Films that contain niobium: work function and density of states near the Fermi level

This entry covers 17 films that contain niobium. Their work function and density of states near the Fermi level were calculated with PBEsol, using Quantum ESPRESSO. The crystal structures had been relaxed with PBE before these calculations.

```
crystal           crystal structure                     film  work function (eV)  DOS within 0.2 eV of the Fermi level (states/eV per atom)
TiNbO4(010)                    Cmmm                    3.4 Å                5.27                                                       0.56
Nb2Se3(010)                  P2_1/m                    6.9 Å                4.90                                                       0.46
NbRu3(111)               Cu3Au type                    6.7 Å                4.82                                                       1.33
Nb3W3Si8As4(010)                  –  12 Å, As at the surface                4.78                                                       0.40
TaNbAsP(010)                   Imm2                    6.8 Å                4.74                                                       0.64
NbWMo(010)                     Fmm2                    9.1 Å                4.64                                                       0.86
TaNb2(001)                     Fmmm                   21.1 Å                4.63                                                       1.39
Nb3Mo2C5(001)                     –  11 Å, Mo at the surface                4.39                                                       0.52
NbWSi4(010)                       –  12 Å, Si at the surface                4.36                                                       0.46
NbCo3(10-10)               P6_3/mmc                    9.0 Å                4.34                                                       1.50
Nb3Ni2(110)                       –  12 Å, Ni at the surface                4.24                                                       1.27
Nb4W2C3(10-10)                    –    8 Å, W at the surface                4.14                                                       0.75
Ti9Nb2(10-10)                     –  14 Å, Nb at the surface                3.91                                                       1.27
TiNbGe2(010)                   Cmmm                    9.5 Å                3.87                                                       0.70
NbC(001)                  rock salt                   11.2 Å                3.80                                                       0.37
NbN(10-10)                        –   8 Å, Nb at the surface                3.71                                                       0.47
TiTaNbC3(110)                  I4mm                    4.4 Å                3.55                                                       0.40
```

In this set, the density of states near the Fermi level does not follow the work function in any clear way. The work function is largest for TiNbO4(010), with 5.27 eV. It is smallest for TiTaNbC3(110), with 3.55 eV.

Ti9Nb2(10-10) and TiNbGe2(010) match closely in work function (3.91 eV, 3.87 eV). Their density of states near the Fermi level values of 1.27 states/eV per atom and 0.70 states/eV per atom do not. Averaged over the 4 crystals that contain carbon, the work function is 3.97 eV. Averaged over all others, it is 4.48 eV.